Table of formation energy, volume per atom and density for crystals of space group I-4m2

For 9 crystals of space group I-4m2 I calculated the formation energy, volume per atom and density with PET-MAD-S 1.6 in UPET 0.3.1. The results are in the table that follows. Mean atomic mass is fixed by the formula, so it is not a result of these calculations.

| crystal | formation energy (eV/atom) | volume per atom (Å³) | density (g/cm³) | mean atomic mass (u) |
|---|---|---|---|---|
| Mg4CdSe5 | -1.3303 | 26.8 | 3.7 | 60.45 |
| In5As2P3 | -0.3735 | 26.8 | 5.1 | 81.69 |
| Ge5Sn | 0.0332 | 25.0 | 5.3 | 80.31 |
| SnAs2Se4 | -0.0303 | 24.4 | 5.7 | 83.49 |
| SiGe4 | 0.0050 | 22.3 | 4.7 | 63.72 |
| Al5As3P2 | -0.6569 | 21.9 | 3.2 | 42.16 |
| MgZnGa | 0.1678 | 21.0 | 4.2 | 53.14 |
| Si12Ge3C | 0.1221 | 19.1 | 3.1 | 35.43 |
| TiSi | -0.2025 | 15.8 | 4.0 | 37.98 |

I split the table into the 3 crystals that contain silicon and the remainder. The mean volume per atom is 19.1 Å³ in the first group and 24.3 Å³ in the second. In general, a higher mean atomic mass goes with a larger volume per atom in this set, with some exceptions. An example against the trend: SnAs2Se4 has a higher mean atomic mass than Mg4CdSe5, 83.49 u compared with 60.45 u, and still a smaller volume per atom, 24.4 Å³ compared with 26.8 Å³.